Each row of the table corresponds to one of 11 crystals of four elements and gives its Poisson's ratio and elastic constant C44. The values were calculated with PET-OMAD-S using UPET.

| crystal | structure | Poisson's ratio | C44 (GPa) |
|---|---|---|---|
| CdSnBiAs | R3m | 0.36 | 6.0 |
| Zn2Cd2TeS3 | P3m1 | 0.35 | 15.8 |
| Zn3Hg3TeS5 | P3m1 | 0.35 | 18.1 |
| MgZn2TeSe2 | P3m1 | 0.33 | 15.2 |
| Y2Sc3GaN6 | R3 | 0.32 | 98.5 |
| YSc2Ga2N5 | R3m | 0.32 | 70.5 |
| CaZnSbF | P4/nmm | 0.31 | 21.1 |
| Ga2In3As3P2 | R3m | 0.29 | 26.4 |
| Ga3In4As2P5 | R3m | 0.28 | 29.5 |
| Ta2NbCN2 | P3m1 | 0.25 | 161.7 |
| Li2NbVO6 | R-3 | 0.22 | 102.6 |

Of all entries, Ta2NbCN2 has the highest elastic constant C44, at 161.7 GPa, while CdSnBiAs has the lowest elastic constant C44, at 6.0 GPa. A higher elastic constant C44 mostly goes together with a lower Poisson's ratio in this set, with some exceptions. Set against Ga2In3As3P2, Y2Sc3GaN6 breaks the pattern: with 98.5 GPa its elastic constant C44 is higher than the 26.4 GPa of Ga2In3As3P2, but with 0.32 its Poisson's ratio is higher than the 0.29 of Ga2In3As3P2. The 3 crystals that contain nitrogen have a mean elastic constant C44 of 110.2 GPa, compared with 29.3 GPa for the rest.